This table holds calculated formation energy and lattice parameter a for 13 crystals of space group P4_122 that contain fluorine. The method was PBE+U, run in VASP. The mean atomic mass is not a calculated result. It follows directly from the formula.

```
crystal   formation energy (eV/atom)  mean atomic mass (u)  a (Å)
CoCu2F4                        -1.63                  37.4  6.781
FeCu2F4                        -1.74                  37.0  6.468
FeAg2F4                        -1.77                  49.7  7.159
MnCu2F4                        -1.89                  36.9  6.916
LiNiAgF4                       -2.23                  35.6  6.412
Tl2FeF4                        -2.23                  77.2  7.653
LiFeCuF4                       -2.33                  28.9  6.508
MnTl2F4                        -2.40                  77.1  7.715
LiMnAgF4                       -2.49                  35.1  6.539
NaLiNiF4                       -2.76                  23.5  6.254
NaLiCoF4                       -2.77                  23.6  6.258
Li2FeF4                        -2.93                  20.8  6.012
NaLiMnF4                       -3.01                  23.0  6.367
```

The lattice parameter a ranges from 6.012 Å for Li2FeF4 to 7.715 Å for MnTl2F4. Crystals with a larger lattice parameter a tend to have a higher mean atomic mass as well. The rule is not strict. Compare LiFeCuF4 and LiNiAgF4. LiFeCuF4 has the larger lattice parameter a, 6.508 Å against 6.412 Å. But its mean atomic mass, 28.9 u, is lower than the 35.6 u of LiNiAgF4. Take the averages. The 7 crystals that contain lithium come to 6.336 Å in lattice parameter a, and the rest to 7.115 Å.